Computed distance to the site's neighbours and change in volume per atom of point defects in crystals that contain gallium

For 20 point defects in crystals that contain gallium, the distance to the site's neighbours and change in volume per atom were calculated with PET-OMAD-S, using UPET 0.3.1, and are given in the following table.

| crystal | crystal structure | defect | mean distance to neighbours (Å) | change in volume (%) |
|---|---|---|---|---|
| AlGaAsP | Pmm2 | 12.5% Zn | 2.39 | −0.129 |
| GaIn3N4 | Pm | Si-doped, cell of 32 atoms | 1.81 | −1.224 |
| AlGa2SbAs2 | Pmn2_1 | P-doped, cell of 24 atoms | 2.40 | −2.838 |
| Ga3As2P | P6_3mc | In-doped, cell of 36 atoms | 2.58 | 1.303 |
| GaIn3Sb4 | P3m1 | 25% Te | 2.79 | 2.251 |
| AlGa2N3 | P6_3mc | Zn-doped, cell of 48 atoms | 2.00 | 0.294 |
| Ga3InSb4 | Amm2 | 25% Sn | 2.72 | −0.301 |
| AlGaIn2Sb3As | Amm2 | Si-doped, cell of 32 atoms | 2.56 | −0.187 |
| AlGa2PN2 | P3m1 | Zn-doped, cell of 36 atoms | 2.11 | 0.230 |
| Ga4In3As5P2 | R3m | 20% Te | 2.77 | 4.936 |
| AlGa4P5 | R3m | 20% Si | 2.44 | 1.478 |
| Ga2AsP | R3m | S-doped, cell of 28 atoms | 2.43 | −0.719 |
| AlGaInAs3 | Pmm2 | 12.5% Zn | 2.45 | −0.134 |
| Al2GaInAs3P | Amm2 | Hg-doped, cell of 32 atoms | 2.57 | 1.070 |
| AlGaIn2Sb4 | P-4m2 | Si-doped, cell of 32 atoms | 2.63 | −0.289 |
| GaIn2SbAs2 | P3m1 | Zn-doped, cell of 24 atoms | 2.52 | −0.863 |
| Ga2O3 | R-3c | Pb-doped, cell of 40 atoms | 2.22 | 3.336 |
| AlGaAu | I-4m2 | Si-doped, +4.5% biaxial strain in the (001) plane, cell of 24 atoms | 2.87 | −0.547 |
| Ga2Mo2C | P6_3/mmc | Al-doped, cell of 40 atoms | 2.87 | 0.028 |
| AlGa2As2N | Imm2 | Te-doped, cell of 30 atoms | 2.61 | 1.851 |

The distance to the site's neighbours gives no reliable indication of the change in volume per atom in this set. A similar distance to the site's neighbours does not imply a similar change in volume per atom. For P-doped AlGa2SbAs2 and AlGa4P5 with 20% Si the distance to the site's neighbours is 2.40 Å and 2.44 Å, while the change in volume per atom is −2.838 % and 1.478 %. With respect to the change in volume per atom, the extremes are Ga4In3As5P2 with 20% Te at 4.936 % and P-doped AlGa2SbAs2 at −2.838 %.